In this example we consider 9 crystals of three elements. For each of them the band gap and effective hole mass were calculated at the vdW-DF-cx level using SIESTA 5.4.2, and the results are collected in the following table. It should be mentioned that the crystal structures were taken from an earlier relaxation with PBE+D3(BJ).

```
crystal          band gap (eV)  hole mass (mₑ)
In2SeS (Cm)               0.51            0.18
Hf3Se2S4 (Cm)             0.62            0.30
ZrHfS4 (P2/m)             0.64            0.62
CdPbTe2 (R3m)             0.72            0.39
GaInS2 (P-6m2)            1.02            0.35
Ga3Se3N (P-62m)           1.27            1.64
InSbI6 (R3)               1.34            1.05
SbAsI6 (R3)               1.85            0.86
YSbI6 (R3)                2.49            1.27
```

In most cases, a crystal whose effective hole mass is larger also has a band gap that is larger. The trend does not hold for ZrHfS4 and GaInS2. Although the effective hole mass of ZrHfS4 is larger (0.62 mₑ compared with 0.35 mₑ), its band gap of 0.64 eV is smaller than the 1.02 eV of GaInS2.

Among these crystals, the band gap is largest for YSbI6 and smallest for In2SeS, with values of 2.49 eV and 0.51 eV respectively. The 3 crystals that contain antimony have a mean band gap of 1.89 eV, while the others have a mean of 0.80 eV.